Single layers, calculated minimum direct gap, ionisation energy and electron affinity

The table lists minimum direct gap, ionisation energy and electron affinity for 11 single layers, calculated with HSE06+D3(BJ) in VASP. All structures had been relaxed with PBE+D3(BJ) before these calculations.

| crystal | minimum direct gap (eV) | ionisation energy (eV) | electron affinity (eV) |
|---|---|---|---|
| SnS2 | 2.7 | 7.3 | 4.91 |
| Bi3SbTe6 | 1.6 | 5.6 | 4.24 |
| Bi2Te3 | 1.8 | 5.7 | 4.23 |
| BiSb3Te6 | 1.3 | 5.3 | 4.15 |
| InS | 2.9 | 7.0 | 4.12 |
| InSe | 2.5 | 6.5 | 4.02 |
| InTe | 2.4 | 5.9 | 3.53 |
| CdI2 | 3.7 | 7.0 | 3.52 |
| MgZnBr4 | 5.0 | 8.0 | 3.14 |
| MgI2 | 5.1 | 7.0 | 2.43 |
| PbO | 3.8 | 5.4 | 1.73 |

In most cases, the minimum direct gap decreases as the electron affinity increases. SnS2 departs from this. Its electron affinity is larger than that of BiSb3Te6 (4.91 eV against 4.15 eV), yet its minimum direct gap is larger (2.7 eV against 1.3 eV). Similar electron affinity does not mean similar minimum direct gap: BiSb3Te6 and InS have 4.15 eV and 4.12 eV, but 1.3 eV and 2.9 eV. Separating the 3 crystals that contain bismuth gives a mean minimum direct gap of 1.6 eV for them and 3.5 eV for the rest. The largest minimum direct gap is found for MgI2 and the smallest minimum direct gap for BiSb3Te6, at 5.1 eV and 1.3 eV.